**Films with (110) faces: calculated mean nearest-neighbour distance, surface energy and work function**

For 9 films with (110) faces, the mean nearest-neighbour distance, surface energy and work function were calculated with LDA, using SIESTA. The results are given in the following table.

```
crystal	crystal structure	film	mean nearest-neighbour distance (Å)	surface energy (J/m²)	work function (eV)
NiSi(110)	P2_13	9.5 Å	2.281	1.471	4.831
MnNiSb(110)	half-Heusler	4.1 Å	2.366	1.717	4.421
NiAs2(110)	fluorite	8.3 Å	2.392	0.902	4.913
Al2PtRh(110)	P4/mmm	6.6 Å	2.536	1.648	4.916
Pd(110)	fcc	5.5 Å	2.649	2.365	5.290
AuPd(110)	P4/mmm	6.0 Å	2.756	2.026	5.755
MgAu(110)	CsCl type	4.6 Å	2.771	1.297	3.839
MgCdAg2(110)	Heusler	7.0 Å	2.797	1.220	4.250
In(110)	bcc	10.5 Å	3.142	0.475	3.834
```

The largest work function in the table was found for AuPd(110) (5.755 eV), the smallest for In(110) (3.834 eV). In most cases, a higher surface energy was accompanied by a larger work function. An exception to this tendency was MnNiSb(110): its surface energy was higher than that of NiAs2(110) (1.717 J/m² against 0.902 J/m²), yet its work function was smaller (4.421 eV against 4.913 eV).